Outward shift of the neighbours, maximum shift of a host atom, maximum gap near the Fermi level and defect formation energy of point defects in crystals that contain aluminium

Below are 7 point defects in crystals that contain aluminium with their outward shift of the neighbours, maximum shift of a host atom, maximum gap near the Fermi level and defect formation energy. All values were calculated with r2SCAN+D3(BJ) using VASP 6.6.1.

| crystal | crystal structure | defect | mean outward shift of neighbours (Å) | max. shift of a host atom (Å) | max. gap near the Fermi level (eV) | defect formation energy (eV) |
|---|---|---|---|---|---|---|
| AlSe | C2/m | Al vacancy, cell of 35 atoms | -0.43 | 1.01 | 1.493 | 1.2 |
| Al2Te3 | R3 | Te vacancy (site 1 of 4), cell of 29 atoms | -0.35 | 0.70 | 0.958 | 0.9 |
| Al2CdSnO6 | P-3m1 | O vacancy (next to 1 Al), cell of 29 atoms | 0.64 | 0.69 | 0.749 | 2.9 |
| ScAlCl6 | R3 | Cl vacancy (site 2 of 2), cell of 31 atoms | 0.32 | 0.40 | 4.270 | 4.4 |
| Al2PN | R3m | P vacancy, cell of 51 atoms | -0.22 | 0.36 | 0.454 | 1.7 |
| AlPSe4 | I222 | Se-on-P antisite, cell of 36 atoms | 0.22 | 0.32 | 1.058 | 2.4 |
| Al4Se3S | P3m1 | Se-on-S antisite, cell of 32 atoms | 0.05 | 0.05 | 1.462 | 0.4 |

The outward shift of the neighbours of the O vacancy in Al2CdSnO6 is the largest in the table, at 0.64 Å, and that of the Al vacancy in AlSe the smallest, at -0.43 Å. Where the defect formation energy is higher, the outward shift of the neighbours is mostly larger too. The Al vacancy in AlSe and the Se-on-S antisite in Al4Se3S run against this: the Al vacancy in AlSe has the higher defect formation energy (1.2 eV against 0.4 eV), yet its outward shift of the neighbours is smaller, -0.43 Å against 0.05 Å.

Defect energies are for neutral defects, with atoms exchanged with the pure elements.